For 10 crystals of space group P4/mmm, the maximum zone-centre phonon frequency without LO shift, Drude plasma energy and Poisson's ratio were calculated with PBEsol, using VASP. The results are given in the table below.

```
crystal  max. phonon at Γ, no LO shift (cm⁻¹)  Drude plasma energy (eV)  Poisson's ratio
InAuSn2                                127.91                      8.74             0.45
RhW                                    185.54                      7.22             0.28
In4NiAg                                187.76                      6.95             0.34
FeNiPt2                                234.05                      6.05             0.31
Cu2AgRh                                245.26                      5.73             0.39
ZnNi                                   266.87                      6.39             0.32
FeCu                                   284.78                      6.70             0.34
ZrTaGe2                                290.44                      4.33             0.31
TiNbRu2                                298.03                      4.84             0.34
NiRuSi4                                394.46                      5.12             0.37
```

Crystals with a higher maximum zone-centre phonon frequency without LO shift tend to have a lower Drude plasma energy. The tendency does not hold for every pair. For FeCu, the maximum zone-centre phonon frequency without LO shift is higher than for FeNiPt2 (284.78 cm⁻¹ and 234.05 cm⁻¹), but the Drude plasma energy is higher (6.70 eV and 6.05 eV).

The highest Drude plasma energy in the table belongs to InAuSn2, at 8.74 eV, and the lowest to ZrTaGe2, at 4.33 eV. Although the maximum zone-centre phonon frequency without LO shift of FeCu (284.78 cm⁻¹) is close to that of ZrTaGe2 (290.44 cm⁻¹), their Drude plasma energy differs clearly: 6.70 eV against 4.33 eV.